The numbers below are calculated, not measured: lattice parameter a and longitudinal speed of sound for 9 crystals of space group Pmmm that contain ruthenium, obtained with PET-OMat-S in UPET.

```
crystal,a (Å),longitudinal speed of sound (km/s)
Al8Co3Ru5,2.9619,6.631
Co3Ni2Ru,2.5185,5.734
TaCoNiRu,3.7073,5.489
Ta2Co3Ru3,3.7774,5.463
Al4NiPt2Ru,3.1148,5.160
Ta2Al3Ru3,3.1427,5.090
MnPd2Ru,2.7593,4.971
Cu3Ru,2.4941,4.953
TiTaPtRu,3.7212,4.775
```

The lattice parameter a ranges from 2.4941 Å for Cu3Ru up to 3.7774 Å for Ta2Co3Ru3. For these crystals, knowing the longitudinal speed of sound doesn't tell you much about the lattice parameter a. The 4 crystals that contain tantalum have a mean lattice parameter a of 3.5872 Å, and the rest have a mean of 2.7697 Å.